Crystals that contain hafnium: densities of states near the Fermi level

Below are the densities of states near the Fermi level of 11 crystals that contain hafnium. The calculations used RPBE as implemented in GPAW. These calculations start from structures relaxed with PBEsol. The mean atomic mass is not a calculated result. It follows directly from the formula. Calculations of this kind do not show whether all of these crystals can be made. Some of them exist only on paper.

```
crystal            DOS within 0.2 eV of the Fermi level (states/eV per atom)  mean atomic mass (u)
HfVMo2 (P2/m)                                                          1.118                 105.3
HfVNiSi2 (I-4m2)                                                       0.925                  68.9
SrHfRu4Si4 (C2/m)                                                      0.487                  78.3
BaHfFe2O6 (R32)                                                        0.479                  52.4
HfTiSi2 (Cmmm)                                                         0.475                  70.6
HfTaNb2C4 (I-4m2)                                                      0.302                  74.2
HfTiGe2 (P4/mmm)                                                       0.278                  92.9
HfTi3C2N2 (Pmm2)                                                       0.271                  46.8
ZrHf3C2N2 (Pm)                                                         0.245                  84.8
HfSiTe (P4/nmm)                                                        0.155                 111.4
HfCu2P2 (P-3m1)                                                        0.124                  73.5
```

The density of states near the Fermi level does not follow the mean atomic mass in any clear way here.